None of the numbers in this table were measured. They are the formation energy and mean nearest-neighbour distance of 18 crystals that contain hafnium, computed with PBEsol in VASP 6.6.1.

| crystal | structure | formation energy (eV/atom) | mean nearest-neighbour distance (Å) |
|---|---|---|---|
| Hf4TaNb3Re4 | P2/m | -0.300 | 2.80 |
| HfV2WSi4 | Pm | -0.419 | 2.49 |
| HfTa4W2C7 | R3m | -0.496 | 2.21 |
| HfCoNi2Si4 | Pm | -0.538 | 2.32 |
| ZrHfAl2Ni2 | Amm2 | -0.662 | 2.55 |
| HfSnSe3S | P1 | -0.756 | 2.63 |
| HfTi3C4 | Pm-3m | -0.893 | 2.19 |
| Hf4Ta3C7 | C2/m | -0.922 | 2.25 |
| ZrHf3Se8 | P-42m | -1.058 | 2.64 |
| HfTaCN | R3m | -1.262 | 2.22 |
| Zr2Hf2CN3 | P-6m2 | -1.334 | 2.28 |
| HfTi2MoN4 | P3m1 | -1.468 | 2.13 |
| HfSnPb2O6 | I4/m | -2.089 | 2.18 |
| HfCd2SiO6 | Cm | -2.204 | 1.95 |
| Sr2HfSnO6 | P4/mcc | -2.935 | 2.17 |
| ZrHfAl4O10 | Amm2 | -3.232 | 1.88 |
| La4HfTi3O14 | R-3m | -3.481 | 2.06 |
| ZrHfO4 | I4_1/amd | -3.570 | 2.18 |

No crystal here exceeds Hf4TaNb3Re4 in mean nearest-neighbour distance, which reaches 2.80 Å, and none falls below ZrHfAl4O10, at 1.88 Å. The formation energy and the mean nearest-neighbour distance are broadly linked, in that crystals with a higher formation energy mostly show a larger mean nearest-neighbour distance. The tendency does not hold everywhere. Compared with ZrHf3Se8, HfTa4W2C7 has a higher formation energy (-0.496 eV/atom against -1.058 eV/atom) but a smaller mean nearest-neighbour distance (2.21 Å against 2.64 Å).